Mean nearest-neighbour distance and formation energy of crystals of three elements, calculated values

This brief covers 10 crystals of three elements. Their mean nearest-neighbour distance and formation energy, as listed in the table, were calculated with optB88-vdW in CP2K.

\begin{tabular}{lrrr}
\hline
crystal & structure & mean nearest-neighbour distance (Å) & formation energy (eV/atom) \\
\hline
SrSnN2 & P4/nmm & 2.1993 & -0.38 \\
Sn2SeS3 & P3m1 & 2.6559 & -0.40 \\
Al2TeSe2 & R3m & 2.6299 & -0.69 \\
Y2TeSe & R-3m & 2.9235 & -1.64 \\
NbW3S8 & Pmm2 & 2.4346 & -1.09 \\
ZrW2N3 & P-3m1 & 2.1769 & -0.72 \\
Ti8Si5Ge3 & C2/m & 2.6232 & -0.41 \\
TiPtGe & half-Heusler & 2.6004 & -0.85 \\
TaNb2N3 & Immm & 2.1763 & -1.23 \\
ZrTa2N3 & P-3m1 & 2.2122 & -1.48 \\
\hline
\end{tabular}

Within this set, the formation energy shows no consistent dependence on the mean nearest-neighbour distance.